We calculated the minimum direct gap and effective electron mass of 6 sheets that contain indium with LDA, using SIESTA, and list them in the following table. The geometries come from a prior relaxation with PBE+D3(BJ).

| crystal | form | minimum direct gap (eV) | electron mass (mₑ) |
|---|---|---|---|
| In4TeSeS2 | single layer | 1.33 | 0.20 |
| GaInS2 | 4 layers | 0.89 | 0.19 |
| In4Se3S | 2 layers | 1.10 | 0.16 |
| GaIn3Se3S | 2 layers | 1.07 | 0.15 |
| Ga5InSe4S2 | 2 layers | 1.48 | 0.15 |
| InTe | 2 layers | 0.95 | 0.11 |

The table shows no clear relation between effective electron mass and minimum direct gap. GaInS2 sits at the bottom of the minimum direct gap range with 0.89 eV, and Ga5InSe4S2 at the top with 1.48 eV.